# Point defects in crystals that contain silver: maximum shift of a host atom and outward shift of the neighbours

For 12 point defects in crystals that contain silver, the maximum shift of a host atom and outward shift of the neighbours were calculated with LDA, using VASP 6.6.1, and the results are collected in the table.

| crystal | crystal structure | defect | max. shift of a host atom (Å) | mean outward shift of neighbours (Å) |
|---|---|---|---|---|
| SrAg2Sn2 | I4/mmm | Sn vacancy, cell of 24 atoms | 1.28 | -0.636 |
| VGaAg2Te4 | I-4 | V vacancy, cell of 31 atoms | 0.29 | -0.286 |
| MgAg | R-3m | Mg vacancy, cell of 31 atoms | 0.08 | -0.045 |
| AlAg | WC type | Al vacancy, cell of 35 atoms | 0.07 | -0.037 |
| Mg2Cu3Ag | R-3m | Mg vacancy, cell of 23 atoms | 0.32 | -0.023 |
| NaAgSe | P4/nmm | Na vacancy, cell of 23 atoms | 0.06 | -0.015 |
| Hf2AgIrSn2 | R3m | Ir-on-Hf antisite (10-fold site), cell of 24 atoms | 0.06 | -0.013 |
| Ag3Au | Cmmm | Ag-on-Au antisite, cell of 32 atoms | 0.01 | -0.005 |
| YInAg4 | F-43m | In-on-Ag antisite, cell of 24 atoms | 0.09 | 0.006 |
| InAgAu3 | P3m1 | In-on-Au antisite (next to 3 Ag, 6 Au and 2 In), cell of 30 atoms | 0.57 | 0.046 |
| AgTcO4 | I4_1/a | Ag vacancy, cell of 23 atoms | 0.09 | 0.062 |
| Ba2AgAuBi2 | P-6m2 | Bi-on-Au antisite, cell of 24 atoms | 0.23 | 0.230 |

Between the outward shift of the neighbours and the maximum shift of a host atom, no consistent trend can be seen here.